### Volume per atom and elastic constant C33 of crystals of space group P3m1 that contain sulfur

For 16 crystals of space group P3m1 that contain sulfur, the volume per atom and elastic constant C33 were calculated with PET-MAD-S 1.6, using UPET. The results are given in the following table. Whether each of these crystals can actually be prepared is not established by such calculations. Some are known only as computed structures.

| crystal | volume per atom (Å³) | C33 (GPa) |
|---|---|---|
| Mg2Cu4Se3S3 | 20.38 | 112 |
| Zn4Te2SeS | 24.77 | 109 |
| Zn8Se3S5 | 20.75 | 132 |
| MgZn2Cd3S6 | 22.93 | 115 |
| Zn6BeHgS8 | 19.67 | 148 |
| Cd6Te2SeS3 | 28.96 | 78 |
| Cu4TeSeS2 | 19.62 | 122 |
| Zn5Cd3S8 | 21.64 | 129 |
| Mg5Cd3S8 | 23.69 | 96 |
| MgPb2SeS2 | 24.57 | 96 |
| MgZn2SeS2 | 21.66 | 117 |
| Hg4Te2SeS | 31.67 | 71 |
| Hg4TeS3 | 28.31 | 83 |
| Cd3HgTe2S2 | 30.15 | 77 |
| Zn3CdS4 | 20.95 | 134 |
| MgCu3Se2S2 | 19.92 | 108 |

The volume per atom ranges from 19.62 Å³ for Cu4TeSeS2 to 31.67 Å³ for Hg4Te2SeS. In general, the elastic constant C33 is lower where the volume per atom is larger.

Against the tendency, Zn5Cd3S8 shows a larger volume per atom than MgCu3Se2S2 (21.64 Å³ against 19.92 Å³) together with a higher elastic constant C33 (129 GPa against 108 GPa). A further exception concerns Zn3CdS4 and Cu4TeSeS2. Zn3CdS4 has the larger volume per atom of the two (20.95 Å³ against 19.62 Å³), yet its elastic constant C33 is higher than that of Cu4TeSeS2 (134 GPa against 122 GPa). Averaged over the 6 crystals that contain tellurium, the volume per atom is 27.25 Å³, against 21.62 Å³ for the remaining crystals. The volume per atom of Zn6BeHgS8 is 19.67 Å³ and that of MgCu3Se2S2 is 19.92 Å³, almost equal. Their elastic constant C33, however, differs clearly: 148 GPa against 108 GPa.